The mean nearest-neighbour distance and minimum optical phonon frequency in this table belong to 15 crystals that contain oxygen and result from calculations with SevenNet-l3i5 in SevenNet. Unlike the other columns, the mean atomic mass comes from the chemical formula, not from a calculation.

```
crystal            mean nearest-neighbour distance (Å)  min. optical phonon at Γ (cm⁻¹)  mean atomic mass (u)
CsLuSn2O6 (I-42m)                                 2.21                           -179.6                  64.1
AlAuO2 (P6_3/mmc)                                 1.99                             53.8                  64.0
MgBi2O6 (C2/m)                                    2.07                           -143.4                  59.8
Lu2TaPO8 (Cm)                                     1.87                           -414.3                  57.5
GaCd4CuO6 (P2/m)                                  2.12                           -123.8                  56.6
Ca3SnO (Pm-3m)                                    2.63                            106.8                  51.0
Sr2RuSnO6 (C2/m)                                  2.13                             77.3                  49.1
Zn3CdO4 (P-43m)                                   2.04                             95.1                  46.6
GdGa3O6 (R3)                                      1.99                            124.2                  46.2
LiYZrHfO6 (I-4)                                   2.16                           -245.7                  46.2
Sc2AlBiO6 (P-6m2)                                 2.05                           -217.2                  42.2
Sc2CdSnO6 (P-6m2)                                 2.07                           -202.3                  41.7
Li2WO4 (spinel)                                   1.92                             88.4                  37.4
RbO3 (I4/mcm)                                     1.79                             40.1                  33.4
NaNbO3 (Amm2)                                     2.03                             49.2                  32.8
```

Knowing the minimum optical phonon frequency of a crystal here tells you little about its mean atomic mass. Of all entries, GdGa3O6 shows the highest minimum optical phonon frequency (124.2 cm⁻¹) and Lu2TaPO8 the lowest (-414.3 cm⁻¹). Read each negative entry in the table as an imaginary frequency. If you find one, the structure is not stable in the form we computed.